### Crystals that contain phosphorus: bulk modulus, elastic constant C33, formation energy and elastic constant C44

This table reports calculated bulk modulus, elastic constant C33, formation energy and elastic constant C44 for 6 crystals that contain phosphorus. The calculations were made with PBE in Quantum ESPRESSO.

\begin{tabular}{lrrrrr}
\hline
crystal & structure & bulk modulus (GPa) & C33 (GPa) & formation energy (eV/atom) & C44 (GPa) \\
\hline
Al2PN & R3m & 110.76 & 270.27 & -0.6712 & 52.98 \\
Ga2PN & P-4m2 & 110.50 & 152.17 & -0.2143 & 79.45 \\
HgSiPN & P3m1 & 87.11 & 219.27 & 0.1556 & 31.29 \\
AlInP2 & P-4m2 & 71.79 & 103.20 & -0.4244 & 49.37 \\
KPb2PCl2 & P-6m2 & 30.33 & 61.39 & -0.9385 & 14.97 \\
VPO4 & I-4 & 17.85 & 32.65 & -2.1691 & 6.19 \\
\hline
\end{tabular}

- As a tendency, the formation energy and the elastic constant C33 rise together: the crystals whose formation energy is higher are mostly those whose elastic constant C33 is higher.
- Compared with Al2PN, Ga2PN has a higher formation energy, -0.2143 eV/atom against -0.6712 eV/atom. Its elastic constant C33, however, is lower: 152.17 GPa for Ga2PN and 270.27 GPa for Al2PN.
- The mean formation energy is -0.2433 eV/atom for the 3 crystals that contain nitrogen and -1.1773 eV/atom for the others.